## Films with (110) faces that contain silicon: density of states near the Fermi level and work function

The table below gives calculated values of the density of states near the Fermi level and work function for 15 films with (110) faces that contain silicon. All calculations used PBE as implemented in SIESTA 5.4.2. All calculations were performed on structures relaxed beforehand with PBEsol.

```
crystal,crystal structure,film,DOS within 0.2 eV of the Fermi level (states/eV per atom),work function (eV)
NiSi2(110),fluorite,3.8 Å,0.31,4.3
NiPdSiGe(110),Pmm2,7.0 Å,0.37,4.6
CoSi2(110),fluorite,5.6 Å,0.49,4.7
Ta2W3Si10(110),–,"11 Å, Ta at the surface",0.51,3.6
HfTiSi2Ge2(110),F222,8.6 Å,0.52,3.8
Ti2Ni3Pt3Si3Ge(110),–,"7 Å, Ti at the surface",0.56,4.1
Ti2Si3Ge(110),C222_1,11.9 Å,0.57,4.6
HfTiSi4(110),F222,8.5 Å,0.58,3.8
ZnBeFe2Ni2Si2(110),–,"8 Å, Zn at the surface",0.58,4.4
TiTaSi4(110),F222,6.2 Å,0.64,4.0
TiNbSi4(110),F222,6.2 Å,0.64,4.0
WSi2(110),I4/mmm,6.8 Å,0.68,4.2
CoNiSi2(110),Pmm2,4.3 Å,0.74,4.8
TiSi(110),rock salt,5.3 Å,0.80,4.2
Fe3Si(110),Fm-3m,3.9 Å,1.08,4.6
```

No clear relation between density of states near the Fermi level and work function is apparent in this table. A mean work function of 4.1 eV is found for the 7 crystals that contain titanium, and one of 4.4 eV for all others.